Listed are 7 crystals of space group Pmmm that contain palladium and their degree of spin polarisation near the Fermi level, net spin moment per atom and lattice parameter c. The calculations used vdW-DF-cx and were carried out in SIESTA.

| crystal | degree of spin polarisation (%) | net moment per atom (μB) | c (Å) |
|---|---|---|---|
| MnNiPdPt | 1.98 | 1.2 | 3.8290 |
| FeCoPdRh | 24.55 | 1.4 | 3.7618 |
| FeCoCuPd | 63.96 | 1.2 | 3.8356 |
| FeNiPdPt | 55.28 | 1.2 | 3.8288 |
| MnFeCoPd | 55.59 | 2.1 | 4.1280 |
| FeCoNiPd | 60.43 | 1.4 | 3.7028 |
| CoNiPdPt | 70.30 | 0.8 | 3.7932 |

The lattice parameter c is largest for MnFeCoPd, at 4.1280 Å, and smallest for FeCoNiPd, at 3.7028 Å. The lattice parameter c and the net spin moment per atom show no clear relation in this table. The mean lattice parameter c is 3.7885 Å for the 4 crystals that contain nickel and 3.9085 Å for all others.